## Distance to the site's neighbours and change in volume per atom for a set of point defects in crystals that contain phosphorus

Below are distance to the site's neighbours and change in volume per atom of 10 point defects in crystals that contain phosphorus. They come from MACE-MPA-0 calculations run in MACE.

| crystal | crystal structure | defect | mean distance to neighbours (Å) | change in volume (%) |
|---|---|---|---|---|
| Li4PH | I4_1/a | C-doped, cell of 24 atoms | 2.2210 | −9.29 |
| Na4TiP2O9 | Cmme | Mg-doped, cell of 32 atoms | 2.1300 | −2.92 |
| Mn2P | P-62m | 11.1% B | 2.2890 | −1.94 |
| TlSbPF | R3m | As-doped, cell of 28 atoms | 2.3942 | −0.72 |
| TaNbAsP | Imm2 | 20% Ti | 2.5487 | −0.30 |
| AlGa3P2N2 | Cm | O-doped, cell of 32 atoms | 2.1261 | 0.22 |
| Li4Zn4As3P | P-43m | 12.5% Ga | 2.5694 | 0.24 |
| In3AsP2 | Pmm2 | Se-doped, cell of 24 atoms | 2.7791 | 1.05 |
| BaLiP | P-62m | Ge-doped, cell of 27 atoms | 3.0160 | 1.61 |
| MnNiP | P-62m | 11.1% Se | 2.4019 | 2.41 |

- Where the change in volume per atom is larger, the distance to the site's neighbours is usually larger too.
- O-doped AlGa3P2N2 and Mn2P with 11.1% B go against the tendency. The change in volume per atom is larger for O-doped AlGa3P2N2, at 0.22 % against −1.94 %. Its distance to the site's neighbours is still smaller, at 2.1261 Å against 2.2890 Å.
- For the change in volume per atom, C-doped Li4PH marks the low end of the table and MnNiP with 11.1% Se the high end.